### Computed band gaps for crystals of space group P-4m2

For 10 crystals of space group P-4m2, the table gives the band gaps as calculated with r2SCAN in VASP 6.6.1. Mean atomic masses are obtained from the formulas alone and are not results of the calculations.

| crystal | mean atomic mass (u) | band gap (eV) |
|---|---|---|
| Si3SnO8 | 27.6 | 4.300 |
| AlIn5N6 | 57.1 | 0.309 |
| YGaAs2 | 77.1 | 0.300 |
| Sr3Zr3In2C2 | 79.0 | 0.000 |
| NaIn3P2Te2 | 85.6 | 0.739 |
| MgZnTe2 | 86.2 | 2.103 |
| Nb5Ga2W | 98.5 | 0.000 |
| In4Sb3As | 112.4 | 0.000 |
| AlInBi2 | 139.9 | 0.000 |
| NbGa2W5 | 143.9 | 0.000 |

The crystals with a larger band gap mostly have a lower mean atomic mass. One exception is MgZnTe2, whose band gap (2.103 eV) is larger than that of YGaAs2 (0.300 eV) while its mean atomic mass (86.2 u) is higher than that of YGaAs2 (77.1 u).